# Crystals that contain silver compared by minimum optical phonon frequency, Young's modulus and bulk modulus

We report here the minimum optical phonon frequency, Young's modulus and bulk modulus of 13 crystals that contain silver. Each value comes from a MACE-MPA-0 calculation run in MACE 0.3.16.

```
crystal             min. optical phonon at Γ (cm⁻¹)  Young's modulus (GPa)  bulk modulus (GPa)
Al2Cu3Ag3 (R-3m)                               45.7                   65.8              108.93
LiAlAg2 (P4/mmm)                               78.5                   63.4               63.42
Al6Ag (C2/m)                                   85.5                   56.7               82.95
AgAuPb2 (Heusler)                              43.8                   13.3               50.52
Ag6IClO2 (P4/mmm)                              23.4                   26.5               62.79
NaTa2AgO6 (R3)                                 42.0                  179.4              135.59
LiAgIr2O6 (R3)                                 72.9                  145.4              159.86
Ni3Ag3Sn2 (P-4m2)                              26.4                   68.5              110.83
Mg2AgBiO4 (Pmc2_1)                             19.4                   61.9               85.28
CoAg (WC type)                                 82.5                  126.8              134.54
InAgAsCl (R3m)                                 21.5                   30.1               35.70
AlCu2Ag2 (R3m)                                 48.2                   85.0               96.02
Ca2GaAgTe4 (I-42m)                             22.6                   16.5               30.18
```

Of all entries, AgAuPb2 shows the lowest Young's modulus, 13.3 GPa, and NaTa2AgO6 the highest, 179.4 GPa. The bulk modulus and the Young's modulus tend to rise together: a higher bulk modulus usually comes with a higher Young's modulus. An exception is found in Al2Cu3Ag3 and AlCu2Ag2. The bulk modulus is 108.93 GPa for Al2Cu3Ag3 and 96.02 GPa for AlCu2Ag2, so Al2Cu3Ag3 has the higher bulk modulus, while its Young's modulus, 65.8 GPa, is lower than that of AlCu2Ag2, 85.0 GPa. If the table is split into the 4 crystals that contain oxygen and the remainder, the mean Young's modulus is 103.3 GPa in the first group and 58.5 GPa in the second.